Calculations with LDA in the unnamed plane-wave code gave the lattice parameter a and band gap of 9 crystals of space group Cc, which the table reports. The column of mean atomic mass is derived from the formula alone.

```
crystal,a (Å),band gap (eV),mean atomic mass (u)
Ga2BSb3,7.03,0.366,86
Cu2SnS3,6.53,0.000,57
BaSeS,9.21,0.877,83
Ga2InP3,6.77,1.332,58
PdAsP,6.84,0.465,71
CaSeS,8.90,0.684,50
AlGa2P3,6.62,1.422,43
SrSeS,9.05,0.754,66
Ga2BP3,6.21,0.949,41
```

Of all entries, BaSeS has the largest lattice parameter a (9.21 Å) and Ga2BP3 the smallest lattice parameter a (6.21 Å). In most cases, a larger lattice parameter a goes with a higher mean atomic mass. Compared with Ga2InP3, CaSeS has a larger lattice parameter a (8.90 Å against 6.77 Å) but a mean atomic mass that is lower (50 u against 58 u). This pair runs against the tendency.